## Calculated formation energy and mean nearest-neighbour distance of crystals of three elements

Using the unnamed code at the HSE06 level, I obtained the formation energy and mean nearest-neighbour distance for 11 crystals of three elements, as tabulated below. The mean atomic mass is taken from the formula of each crystal and does not come from the computations.

| crystal | structure | mean atomic mass (u) | formation energy (eV/atom) | mean nearest-neighbour distance (Å) |
|---|---|---|---|---|
| Al3NiRh2 | P4/mmm | 58 | -1.13 | 2.5322 |
| CaAl2Te4 | P-42m | 86 | -0.84 | 2.6975 |
| Nb2Al3Ir | P6_3/mmc | 76 | -0.74 | 2.5999 |
| ZrCuGe2 | P4/nmm | 75 | -0.54 | 2.6096 |
| MnWO4 | P2/c | 50 | -2.16 | 1.8765 |
| CoPtF6 | R-3 | 46 | -1.90 | 1.9468 |
| Ca2Ni2O5 | P4/mmm | 31 | -1.76 | 1.9948 |
| Nb2GaC | R3m | 67 | -0.68 | 2.3330 |
| InAgS2 | I-42d | 72 | -0.57 | 2.5020 |
| Pt4Si5Ge3 | P-43m | 95 | -0.43 | 2.5073 |
| BaSr3O8 | Immm | 44 | -1.89 | 1.8484 |

Crystals with a higher mean atomic mass tend to have a larger mean nearest-neighbour distance as well. An exception: Pt4Si5Ge3 has a higher mean atomic mass than ZrCuGe2 (95 u against 75 u), yet its mean nearest-neighbour distance of 2.5073 Å is smaller than the 2.6096 Å of ZrCuGe2.